Maximum shift of a host atom, outward shift of the neighbours and defect formation energy of point defects in crystals that contain aluminium

Below are 16 point defects in crystals that contain aluminium. The maximum shift of a host atom, outward shift of the neighbours and defect formation energy in the table come from MACE-MPA-0+D3(BJ) calculations run in MACE.

```
crystal      crystal structure                                                                       defect  max. shift of a host atom (Å)  mean outward shift of neighbours (Å)  defect formation energy (eV)
Al3BAs4                    R3m                                   As vacancy (site 4 of 4), cell of 31 atoms                          0.412                                -0.381                          2.85
Al5AsP4                    R3m                                    P vacancy (site 1 of 4), cell of 29 atoms                          0.434                                -0.317                          3.65
Al2InSb3                  P3m1                                   Al vacancy (site 2 of 2), cell of 23 atoms                          0.277                                -0.265                          1.47
GaAlP2                  Pmn2_1  P-on-Ga antisite, +1.5% biaxial strain in the (001) plane, cell of 32 atoms                          0.109                                -0.102                          2.31
ScAlN2                    R-3m  Al-on-Sc antisite, +2% biaxial strain in the (0001) plane, cell of 32 atoms                          0.080                                -0.069                          1.70
Al2In2SbAs3                R3m                                          In-on-Sb antisite, cell of 32 atoms                          0.167                                -0.036                          1.00
AlGaInN3                  P3m1                                          Al-on-Ga antisite, cell of 24 atoms                          0.034                                -0.032                         -2.21
ScAl6GaN8                 C2/m                    N vacancy (next to 4 Al, 1 Ga and 1 Sc), cell of 47 atoms                          0.370                                 0.042                          3.93
Mg2Al3GaO8                  Cm                            Ga-on-Al antisite (site 2 of 3), cell of 28 atoms                          0.076                                 0.057                          3.23
BaLaAlO4                  I4mm                                                 Ba vacancy, cell of 34 atoms                          0.124                                 0.071                          7.14
ScAl2GaO6                   Cm                                   Al vacancy (site 1 of 2), cell of 29 atoms                          0.353                                 0.153                         12.90
Al5GaAs6                  Pmm2                                   Al vacancy (site 2 of 3), cell of 23 atoms                          0.772                                 0.168                          3.51
AlInO3                P6_3/mmc                                                 In vacancy, cell of 29 atoms                          0.191                                 0.188                          8.08
YAl3O6                      R3                                   Al vacancy (site 2 of 3), cell of 39 atoms                          0.322                                 0.221                         10.66
AlGa2N3                   P3m1                                                 Al vacancy, cell of 23 atoms                          0.260                                 0.224                          9.49
Al2SeS                     R3m                                           Al-on-S antisite, cell of 28 atoms                          0.430                                 0.366                          3.73
```

The extremes of the outward shift of the neighbours are the Al-on-S antisite in Al2SeS at 0.366 Å and the As vacancy in Al3BAs4 at -0.381 Å. There is a tendency for the defect formation energy to be higher where the outward shift of the neighbours is larger.

The Al-on-Ga antisite in AlGaInN3 has a larger outward shift of the neighbours than the As vacancy in Al3BAs4 (-0.032 Å vs. -0.381 Å), yet the defect formation energy of the Al-on-Ga antisite in AlGaInN3 is lower: -2.21 eV vs. 2.85 eV. The 4 crystals that contain arsenic have a mean outward shift of the neighbours of -0.141 Å, against 0.071 Å for the rest. These are neutral defects, and the energies assume exchange of atoms with the pure elements.